Formation energy, lattice parameter a and density of crystals of space group P2/m

For 7 crystals of space group P2/m, the table gives the formation energy, lattice parameter a and density as calculated with vdW-DF-C09 using SIESTA 5.4.2. The mean atomic mass is derived from the formula alone.

<table>
<tr><th>crystal</th><th>formation energy (eV/atom)</th><th>a (Å)</th><th>mean atomic mass (u)</th><th>density (g/cm³)</th></tr>
<tr><td>FeNiPd2</td><td>0.03</td><td>4.514</td><td>82</td><td>10.43</td></tr>
<tr><td>TaPt2SnSe8</td><td>−0.39</td><td>5.660</td><td>110</td><td>7.99</td></tr>
<tr><td>HfPtSe4</td><td>−0.79</td><td>5.953</td><td>115</td><td>8.40</td></tr>
<tr><td>HfPtTe4</td><td>−0.45</td><td>6.330</td><td>147</td><td>8.79</td></tr>
<tr><td>ZrHf2SnSe8</td><td>−1.12</td><td>6.566</td><td>100</td><td>6.64</td></tr>
<tr><td>BaZrAl4Si4</td><td>−0.24</td><td>6.856</td><td>45</td><td>3.59</td></tr>
<tr><td>BaZrAl4Si2Ge2</td><td>−0.26</td><td>6.900</td><td>54</td><td>4.21</td></tr>
</table>

The lattice parameter a ranges from 4.514 Å for FeNiPd2 to 6.900 Å for BaZrAl4Si2Ge2. As a rule, the density is lower where the lattice parameter a is larger, with some exceptions. One exception is HfPtTe4. It has a larger lattice parameter a than TaPt2SnSe8, 6.330 Å against 5.660 Å, but a higher density, 8.79 g/cm³ against 7.99 g/cm³.